This table gives 15 point defects in crystals that contain germanium and their gap between filled and empty levels and maximum atomic spin moment. All values come from PBEsol calculations run in the unnamed plane-wave code.

```
crystal	crystal structure	defect	gap between filled and empty levels (eV)	max. spin moment of an atom (μB)
HfGeO4	P6_3mc	As-doped, cell of 36 atoms	1.2	0.325
SiGeO4	P2_1	N-doped, cell of 24 atoms	0.9	0.534
MgGeO3	R-3	P-doped, cell of 40 atoms	0.8	0.390
Si3GeO8	C2	Sb-doped, cell of 48 atoms	0.6	0.194
Ge2SnO6	C2	Ag-doped, cell of 36 atoms	0.4	0.207
SiGe3O8	C2	16.7% Bi	0.4	0.237
Si2GeN4	Pm	12.5% Bi	0.3	0.165
Zr3GeO8	Cmmm	Zr vacancy (site 1 of 2), cell of 23 atoms	0.3	0.836
Si5GeN8	I-4	Bi-doped, cell of 56 atoms	0.2	0.128
Sr2GeO4	Ama2	La-doped, cell of 28 atoms	0.1	0.156
LiGe2N3	Cmc2_1	N vacancy (3-fold site), cell of 35 atoms	0.1	0.111
ScNbGe2O8	I-4	Ge vacancy (site 1 of 2), cell of 23 atoms	0.1	0.592
SiGe5N8	Cc	Ge vacancy (site 5 of 5), cell of 27 atoms	0.0	0.651
GeO2	Pbcn	Li-doped, cell of 24 atoms	0.0	0.318
CaTiGeO5	C2/c	Ga-doped, cell of 32 atoms	0.0	0.155
```

These crystals show no clear trend in the gap between filled and empty levels with the maximum atomic spin moment.